## Calculated work function and density of states near the Fermi level of films that contain tungsten

Using PBEsol in CP2K 2026.2, we calculated the work function and density of states near the Fermi level of 6 films that contain tungsten, and the results are collected in the table below. Each structure had first been relaxed with r2SCAN, a separate method from that used for the calculations themselves.

| crystal | crystal structure | film | work function (eV) | DOS within 0.2 eV of the Fermi level (states/eV per atom) |
|---|---|---|---|---|
| Ti2WMoC4(010) | C2/m | 7.6 Å | 4.187 | 0.52 |
| NbW2Mo3(100) | C2/m | 14.2 Å | 4.263 | 0.68 |
| WSi2(110) | I4/mmm | 11.3 Å | 4.416 | 0.47 |
| W3Mo4(110) | C2/m | 12.9 Å | 4.431 | 0.69 |
| NbWMo(010) | Fmm2 | 11.3 Å | 4.732 | 0.75 |
| NbW4(110) | I4/mmm | 9.0 Å | 4.910 | 0.70 |

As a loose trend, the work function is larger in those crystals whose density of states near the Fermi level is higher. The trend is not without exceptions. The density of states near the Fermi level of Ti2WMoC4(010) is higher than that of WSi2(110), 0.52 states/eV per atom compared with 0.47 states/eV per atom, but the work function of Ti2WMoC4(010) is smaller: 4.187 eV against 4.416 eV. For work function, NbW4(110) sits at the upper end of the table with 4.910 eV and Ti2WMoC4(010) at the lower end with 4.187 eV.